## Crystals that contain bismuth: effective hole mass and effective electron mass

I calculated the effective hole mass and effective electron mass for 10 crystals that contain bismuth with LAK, using VASP, and list the results below. Structural relaxation was done separately, with r2SCAN, before these runs. The mean atomic mass column comes from the formula alone, not from the calculations.

```
crystal       structure  hole mass (mₑ)  electron mass (mₑ)  mean atomic mass (u)
KTl2Bi3S6          C2/m           0.576                0.26                   106
ScGe4Bi3Te10         Pm           0.168                0.16                   124
Bi2Sb2Te4SeS         Cm           0.427                0.15                   128
LaAl2BiO6        P4/nbm           1.085                0.59                    50
BiSbTe2S             Cm           0.489                0.16                   124
LaAl2BiO6      P4_2/mcm           1.167                0.50                    50
KHf2BiS6         P4/mmm           0.694                0.37                    80
LaSn2BiO6           R-3           1.923                0.82                    68
K4AgAuBi2          C2/m           1.253                0.22                   110
NaBiO3              R3c           7.260                0.66                    56
```

NaBiO3 has the largest effective hole mass in the table, at 7.260 mₑ, and ScGe4Bi3Te10 the smallest, at 0.168 mₑ. On the whole, the effective hole mass rises with the effective electron mass, though not for every pair. LaAl2BiO6 (P4/nbm) and K4AgAuBi2 go against this: LaAl2BiO6 (P4/nbm) has the larger effective electron mass of the two (0.59 mₑ against 0.22 mₑ), yet its effective hole mass is smaller (1.085 mₑ against 1.253 mₑ). Taking only the 4 crystals that contain oxygen, the mean effective hole mass is 2.859 mₑ, compared with 0.601 mₑ for all other entries.